# Calculated bulk modulus, lattice parameter a and density of crystals with the cubic Laves structure that contain aluminium

Listed here are 7 crystals with the cubic Laves structure that contain aluminium together with their bulk modulus, lattice parameter a and density, each calculated with PET-OMAD-S in UPET 0.3.1.

| crystal | bulk modulus (GPa) | a (Å) | density (g/cm³) |
|---|---|---|---|
| MgAl2 | 63.9 | 7.64 | 2.33 |
| CaAl2 | 54.3 | 7.95 | 2.49 |
| ScAl2 | 80.2 | 7.53 | 3.08 |
| SrAl2 | 49.2 | 8.19 | 3.42 |
| YAl2 | 74.4 | 7.80 | 4.00 |
| LaAl2 | 61.6 | 8.03 | 4.95 |
| LuAl2 | 85.1 | 7.67 | 6.73 |

On the whole, the bulk modulus is lower where the lattice parameter a is larger, though the tendency is not strict. YAl2 and MgAl2 run against this tendency. YAl2 has the larger lattice parameter a of the two (7.80 Å against 7.64 Å), yet its bulk modulus is higher (74.4 GPa against 63.9 GPa).